## Computed volume per atom, formation energy and net spin moment per atom of selected crystals that contain germanium

For this report I calculated the volume per atom, formation energy and net spin moment per atom of 12 crystals that contain germanium, using PBE in VASP, and the results are gathered in the table below. The column for mean atomic mass follows from the formula alone and did not need any calculation.

```json
[
  {"crystal": "Lu4CoGe12", "structure": "Im-3m", "volume per atom (Å³)": 19.1, "mean atomic mass (u)": 95.9, "formation energy (eV/atom)": -0.28, "net moment per atom (μB)": 0.071},
  {"crystal": "Co6SiGeSn", "structure": "P-6", "volume per atom (Å³)": 12.8, "mean atomic mass (u)": 63.7, "formation energy (eV/atom)": -0.05, "net moment per atom (μB)": 0.552},
  {"crystal": "Sc3Co2SiGe2", "structure": "Cmcm", "volume per atom (Å³)": 16.4, "mean atomic mass (u)": 53.3, "formation energy (eV/atom)": -0.74, "net moment per atom (μB)": 0.000},
  {"crystal": "Hf8Ti2FeGe7", "structure": "P-31m", "volume per atom (Å³)": 17.8, "mean atomic mass (u)": 116.0, "formation energy (eV/atom)": -0.61, "net moment per atom (μB)": 0.095},
  {"crystal": "Mn6SiGeC2", "structure": "P4/mmm", "volume per atom (Å³)": 10.7, "mean atomic mass (u)": 45.4, "formation energy (eV/atom)": -0.15, "net moment per atom (μB)": 0.566},
  {"crystal": "LaFeRhGe4", "structure": "Pnma", "volume per atom (Å³)": 17.8, "mean atomic mass (u)": 84.0, "formation energy (eV/atom)": -0.45, "net moment per atom (μB)": 0.000},
  {"crystal": "Hf3Co2Ge", "structure": "Fd-3m", "volume per atom (Å³)": 16.4, "mean atomic mass (u)": 121.0, "formation energy (eV/atom)": -0.48, "net moment per atom (μB)": 0.000},
  {"crystal": "Hf2CoSi3Ge", "structure": "Cmcm", "volume per atom (Å³)": 15.8, "mean atomic mass (u)": 81.8, "formation energy (eV/atom)": -0.59, "net moment per atom (μB)": 0.000},
  {"crystal": "VCo6Ge4Sn2", "structure": "P6/mmm", "volume per atom (Å³)": 14.0, "mean atomic mass (u)": 71.7, "formation energy (eV/atom)": -0.06, "net moment per atom (μB)": 0.164},
  {"crystal": "Al3In6Co3Ge", "structure": "P6_3/mmc", "volume per atom (Å³)": 18.0, "mean atomic mass (u)": 78.4, "formation energy (eV/atom)": 0.05, "net moment per atom (μB)": 0.000},
  {"crystal": "FeCo3Si3Ge", "structure": "R3", "volume per atom (Å³)": 11.3, "mean atomic mass (u)": 48.7, "formation energy (eV/atom)": -0.46, "net moment per atom (μB)": 0.129},
  {"crystal": "Al7Fe3Ge3", "structure": "P6_3/mmc", "volume per atom (Å³)": 14.4, "mean atomic mass (u)": 44.2, "formation energy (eV/atom)": -0.18, "net moment per atom (μB)": 0.000}
]
```

Broadly speaking, the mean atomic mass and the volume per atom rise together, though there are some exceptions. One exception concerns Hf3Co2Ge and Al3In6Co3Ge. The mean atomic mass is higher for Hf3Co2Ge (121.0 u) than for Al3In6Co3Ge (78.4 u), while the volume per atom of Hf3Co2Ge, at 16.4 Å³, is smaller than that of Al3In6Co3Ge, at 18.0 Å³. Likewise, Co6SiGeSn has a higher mean atomic mass than Al7Fe3Ge3 (63.7 u and 44.2 u respectively), but the volume per atom of Co6SiGeSn is smaller, with 12.8 Å³ against 14.4 Å³. For the 5 crystals that contain silicon, the average volume per atom comes to 13.4 Å³, against 16.8 Å³ for the remaining crystals. Of the crystals in the table, Lu4CoGe12 has the largest volume per atom (19.1 Å³) and Mn6SiGeC2 has the smallest volume per atom (10.7 Å³).